Here are maximum zone-centre phonon frequency without LO shift, minimum optical phonon frequency, Fermi velocity and mean nearest-neighbour distance of 10 crystals that contain aluminium. Every number comes from a PBEsol calculation in VASP.

\begin{tabular}{lrrrrr}
\hline
crystal & structure & max. phonon at Γ, no LO shift (cm⁻¹) & min. optical phonon at Γ (cm⁻¹) & mean Fermi velocity (×10⁵ m/s) & mean nearest-neighbour distance (Å) \\
\hline
AlCuO2 & P4mm & 830.34 & -327.0 & 1.7 & 1.92 \\
VAl & WC type & 367.77 & 203.4 & 3.6 & 2.70 \\
NbMn2Al & Heusler & 348.31 & 239.5 & 2.3 & 2.57 \\
MgAlRh2 & Heusler & 346.91 & 194.5 & 8.3 & 2.61 \\
TaAl & P-3m1 & 342.24 & -38.0 & 4.2 & 2.81 \\
AlNiCu & Imm2 & 312.78 & 181.9 & 6.3 & 2.48 \\
AlCuPt & Imm2 & 286.22 & 123.7 & 9.2 & 2.61 \\
Al2CuAg & P-3m1 & 275.94 & 119.3 & 10.0 & 2.51 \\
ZnAlPt & half-Heusler & 262.51 & 178.5 & 9.8 & 2.55 \\
Al3In & I4/mmm & 254.27 & 125.8 & 14.1 & 2.93 \\
\hline
\end{tabular}

Crystals with a higher Fermi velocity tend to have a lower maximum zone-centre phonon frequency without LO shift, though not without exceptions. Compare VAl with NbMn2Al: Fermi velocity 3.6 ×10⁵ m/s against 2.3 ×10⁵ m/s, so VAl has the higher Fermi velocity. Its maximum zone-centre phonon frequency without LO shift, 367.77 cm⁻¹, is still higher than the 348.31 cm⁻¹ of NbMn2Al. The highest Fermi velocity in the table belongs to Al3In (14.1 ×10⁵ m/s), the lowest to AlCuO2 (1.7 ×10⁵ m/s).

Negative entries in the phonon table are imaginary frequencies, printed with a minus sign by convention. They mean the structure is not stable in this form.